### Gap between filled and empty levels and outward shift of the neighbours of point defects in crystals that contain zinc

Each row of the table is one of 7 point defects in crystals that contain zinc. The columns hold gap between filled and empty levels and outward shift of the neighbours. These were obtained from calculations with PBEsol in the unnamed plane-wave code.

```
crystal     crystal structure                                                defect  gap between filled and empty levels (eV)  mean outward shift of neighbours (Å)
Zn2Cd2SeS3                R3m                    S-on-Se antisite, cell of 32 atoms                                       1.1                                 -0.08
ZnCdSi2O6                  R3            Si vacancy (site 2 of 2), cell of 39 atoms                                       0.0                                  0.20
ZnCdSn2O6                  R3                          Cd vacancy, cell of 39 atoms                                       0.0                                  0.06
Zn2SeS                    R3m                           S vacancy, cell of 27 atoms                                       1.7                                 -0.21
Zn2CdTe2S                  Cm  Te vacancy (next to 1 Cd and 3 Zn), cell of 35 atoms                                       1.0                                 -0.17
Zn3Te2Se                 P3m1     Se-on-Te antisite (site 2 of 4), cell of 36 atoms                                       0.5                                 -0.13
ZnS                    P6_3mc             S vacancy (site 2 of 2), cell of 31 atoms                                       1.5                                 -0.17
```

Averaged over the 4 crystals that contain sulfur, the gap between filled and empty levels is 1.3 eV. Averaged over the others, it is 0.2 eV. The data show an inverse tendency. A larger gap between filled and empty levels generally comes with a smaller outward shift of the neighbours. The S-on-Se antisite in Zn2Cd2SeS3 and the Te vacancy in Zn2CdTe2S are an example of an exception. Although the gap between filled and empty levels of the S-on-Se antisite in Zn2Cd2SeS3 is larger, at 1.1 eV against 1.0 eV, its outward shift of the neighbours is larger, at -0.08 Å against -0.17 Å.